For 12 zinc-doped crystals, change in volume per atom, distance to the site's neighbours and substitution energy were computed. The method was r2SCAN, and the program was the unnamed code. The table shows the results.

```
crystal,crystal structure,defect,change in volume (%),mean distance to neighbours (Å),substitution energy (eV)
Sr2NbAlO6,Fm-3m,"Zn-doped, cell of 40 atoms",1.4,1.9855,6.523
LaAlO3,R-3c,"Zn-doped, cell of 70 atoms",1.0,2.0041,6.699
GaBiTeO6,P312,"Zn-doped, cell of 54 atoms",-0.3,2.0616,2.807
AlIn3N4,Pm,"Zn-doped, cell of 32 atoms",0.9,2.0855,4.202
Cd2Sn2AsP3,C2,"Zn-doped, cell of 32 atoms",-1.4,2.4495,-0.202
Ge,P4_32_12,"Zn-doped, cell of 48 atoms",0.1,2.4995,1.349
YPt2Ge2,Cmme,"Zn-doped, cell of 30 atoms",-0.2,2.5529,-0.336
MgCd5Te6,P3m1,"Zn-doped, cell of 36 atoms",-1.2,2.6775,0.076
AlCuPt2,P4/mmm,"Zn-doped, cell of 32 atoms",0.0,2.7087,1.113
Pd,fcc,"Zn-doped, cell of 27 atoms",-0.4,2.7309,-1.685
MnAl12,Im-3,"Zn-doped, cell of 26 atoms",-0.4,2.7560,0.208
GaInSb2,Cm,"Zn-doped, cell of 32 atoms",-0.5,2.8793,0.082
```

Where the change in volume per atom is larger, the substitution energy is mostly higher too. Zn-doped YPt2Ge2 and Zn-doped GaInSb2 break the trend. The change in volume per atom is larger for Zn-doped YPt2Ge2 (-0.2 %) than for Zn-doped GaInSb2 (-0.5 %). The substitution energy is lower for Zn-doped YPt2Ge2 (-0.336 eV) than for Zn-doped GaInSb2 (0.082 eV). The change in volume per atom is largest for Zn-doped Sr2NbAlO6 (1.4 %) and smallest for Zn-doped Cd2Sn2AsP3 (-1.4 %).

Defect energies are given for neutral defects. Atoms are exchanged with the pure elements.